## Table of volume per atom and density: crystals that contain selenium

Calculated with PET-OMat-S+D3(BJ) in UPET: volume per atom and density of 11 crystals that contain selenium. Unlike the other columns, the mean atomic mass needs no calculation. The formula fixes it.

| crystal | structure | volume per atom (Å³) | density (g/cm³) | mean atomic mass (u) |
|---|---|---|---|---|
| Bi4Te5Se | P2/m | 32.769 | 7.87 | 155.29 |
| BiSbSe3 | Pnma | 26.826 | 7.03 | 113.53 |
| Sb4Se3SI4 | Pm | 30.285 | 5.77 | 105.30 |
| TeSe | P2 | 28.617 | 5.99 | 103.29 |
| AgSbSe2 | P3m1 | 29.524 | 5.45 | 96.89 |
| AlIn3Se4 | P1 | 25.561 | 5.58 | 85.92 |
| GaIn5Se4S2 | Cm | 27.520 | 5.15 | 85.32 |
| Ga2In2TeSeS2 | P31m | 26.745 | 4.97 | 79.97 |
| HfSn2Se2S4 | P3m1 | 23.227 | 5.58 | 78.01 |
| Zn4TeSe2S | Pm | 23.133 | 5.20 | 72.39 |
| Ga8Te2Se3S3 | P3m1 | 24.605 | 4.83 | 71.63 |

7.87 g/cm³ for Bi4Te5Se is the highest density listed. The lowest is 4.83 g/cm³, for Ga8Te2Se3S3. Crystals with a higher density mostly have a higher mean atomic mass as well. Against the trend, HfSn2Se2S4 has a higher density than GaIn5Se4S2, 5.58 g/cm³ against 5.15 g/cm³, and a mean atomic mass that is lower, 78.01 u against 85.32 u. Despite heavier atoms, GaIn5Se4S2 is the less dense one. Its volume per atom is 27.520 Å³, compared with 23.227 Å³ in HfSn2Se2S4, and since density is mean atomic mass divided by volume per atom, that settles it. The same break shows for Zn4TeSe2S against Ga2In2TeSeS2. With the higher density, 5.20 g/cm³ against 4.97 g/cm³, Zn4TeSe2S still has a mean atomic mass that is lower, 72.39 u against 79.97 u. Ga2In2TeSeS2 is less dense than Zn4TeSe2S even though its atoms are heavier. They take up more room: 26.745 Å³ per atom against 23.133 Å³. Density is mean atomic mass over volume per atom, so this accounts for the difference. Of the crystals listed, 6 contain sulfur. For them the density averages 5.25 g/cm³. The remaining crystals average 6.38 g/cm³. Some of these crystals exist only on paper. Calculations like these cannot tell which of them can be made.